# Values of transverse speed of sound, elastic constant C11 and minimum optical phonon frequency for crystals that contain oxygen

The table lists the transverse speed of sound, elastic constant C11 and minimum optical phonon frequency of 14 crystals that contain oxygen, calculated with SevenNet-0+D3(BJ) in SevenNet.

| crystal | structure | transverse speed of sound (km/s) | C11 (GPa) | min. optical phonon at Γ (cm⁻¹) |
|---|---|---|---|---|
| Al3InO6 | R3 | 4.5 | 373.8 | 169 |
| NaTi2BiO6 | Fm-3m | 3.7 | 329.9 | -242 |
| MgGeO3 | R32 | 4.3 | 301.6 | 200 |
| Mg2GeSnO6 | R3 | 3.8 | 298.3 | 163 |
| AlGa2InO6 | P-3m1 | 3.4 | 265.6 | 94 |
| AlGaIn2O6 | P-6m2 | 3.4 | 262.9 | 83 |
| Sc2AsPO8 | I-4m2 | 4.1 | 253.6 | 99 |
| ScIn3O6 | P-3m1 | 2.8 | 236.8 | -65 |
| YGa2InO6 | P-3m1 | 3.2 | 232.7 | 86 |
| Ga2InBiO6 | P-3m1 | 2.7 | 206.8 | 62 |
| AlInCdO4 | R3m | 2.3 | 198.0 | 65 |
| Mg2Zn2CdO5 | R3m | 2.6 | 172.7 | 42 |
| GaInCu2O4 | P-3m1 | 2.2 | 166.2 | 30 |
| Rb2BaMgP2O8 | P-3m1 | 2.8 | 143.2 | 18 |

As a tendency, crystals whose transverse speed of sound is higher also have a higher elastic constant C11. The tendency does not hold for Rb2BaMgP2O8 and AlInCdO4: the transverse speed of sound of Rb2BaMgP2O8 is higher (2.8 km/s against 2.3 km/s), but its elastic constant C11, 143.2 GPa, is lower than that of AlInCdO4, 198.0 GPa. Sc2AsPO8 likewise departs from the trend. With a higher transverse speed of sound than NaTi2BiO6 (4.1 km/s against 3.7 km/s), it has an elastic constant C11 that is lower, 253.6 GPa against 329.9 GPa. A negative entry in the table of phonon frequencies stands for an imaginary frequency and indicates that the structure is unstable in this form.